This entry gives the calculated volume per atom and Young's modulus for 11 crystals of space group C2/m, obtained with PBEsol in the unnamed code.

| crystal | volume per atom (Å³) | Young's modulus (GPa) |
|---|---|---|
| ZrSi4GeN8 | 9.5 | 418.6 |
| Zn2AlGa2InO8 | 10.7 | 208.1 |
| ScGa4In3O12 | 11.4 | 203.8 |
| Sc2Si2O7 | 11.5 | 190.7 |
| Al2PtRh | 14.2 | 185.1 |
| Sc2InCu3O6 | 12.9 | 111.6 |
| Al5Cu | 15.2 | 94.2 |
| Ba2SrCaCu4Bi4 | 27.3 | 72.6 |
| Ba5SeS4 | 32.4 | 63.8 |
| NaBiO3 | 15.2 | 62.5 |
| Na2Ag7P3 | 28.5 | 25.6 |

Of all entries, ZrSi4GeN8 has the highest Young's modulus (418.6 GPa) and Na2Ag7P3 the lowest Young's modulus (25.6 GPa). In most pairs of crystals, the one with the higher Young's modulus has the smaller volume per atom. Against the trend, the volume per atom of Ba2SrCaCu4Bi4 is larger than that of NaBiO3, 27.3 Å³ against 15.2 Å³, although its Young's modulus is higher, 72.6 GPa against 62.5 GPa.